## Ionisation energy, band gap and electron affinity for a set of films that contain lead

Below are the ionisation energy, band gap and electron affinity of 18 films that contain lead. The values are results of LDA calculations carried out with VASP 6.6.1. All structures used here had previously been relaxed with PBEsol.

\begin{tabular}{lrrrrr}
\hline
crystal & crystal structure & film & ionisation energy (eV) & band gap (eV) & electron affinity (eV) \\
\hline
SiGe2Pb(11-20) & P3m1 & 10.4 Å & 4.8 & 0.2 & 4.606 \\
CaPbS2(11-20) & R-3m & 6.1 Å & 4.1 & 0.2 & 3.880 \\
GeSnPbC(11-20) & P3m1 & 4.0 Å & 4.7 & 0.4 & 4.256 \\
PbSnS2(10-10) & R-3m & 5.9 Å & 4.7 & 0.4 & 4.289 \\
SnPb4Se5(110) & I4/mmm & 12.1 Å & 4.4 & 0.6 & 3.860 \\
GePbSeS(010) & Pmn2\_1 & 11.5 Å & 3.9 & 0.6 & 3.253 \\
Pb5TeSe2S2(100) & I4mm & 8.6 Å & 4.7 & 0.7 & 4.034 \\
Pb3SeS2(010) & Immm & 9.0 Å & 4.6 & 0.7 & 3.927 \\
Pb5Te2Se3(100) & C2/m & 6.4 Å & 4.9 & 0.8 & 4.133 \\
Pb5SeS4(010) & Immm & 5.9 Å & 4.5 & 1.3 & 3.245 \\
Pb2SeS(11-20) & R-3m & 4.2 Å & 5.0 & 1.5 & 3.477 \\
PbI2(001) & rutile & 9.5 Å & 6.2 & 2.1 & 4.114 \\
PbSO3(010) & P2\_1/m & 10.6 Å & 6.5 & 3.0 & 3.433 \\
PbClF(100) & P4/nmm & 6.1 Å & 6.5 & 3.1 & 3.312 \\
CdPbF4(001) & – & 8 Å, Cd at the surface & 7.6 & 3.5 & 4.062 \\
SnPbF4(001) & – & 8 Å, Sn at the surface & 6.6 & 3.7 & 2.915 \\
PbF2(010) & Pnma & 7.7 Å & 6.9 & 4.3 & 2.654 \\
SrPbF4(001) & – & 8 Å, Sr at the surface & 6.6 & 4.4 & 2.229 \\
\hline
\end{tabular}

- For the 5 crystals that contain fluorine, the mean band gap is 3.8 eV. The rest have a mean of 1.0 eV.
- Crystals with a higher ionisation energy mostly also have a larger band gap.
- One exception is SiGe2Pb(11-20). Its ionisation energy is higher than that of Pb5SeS4(010) (4.8 eV against 4.5 eV), but its band gap, 0.2 eV, is smaller than that of Pb5SeS4(010), 1.3 eV.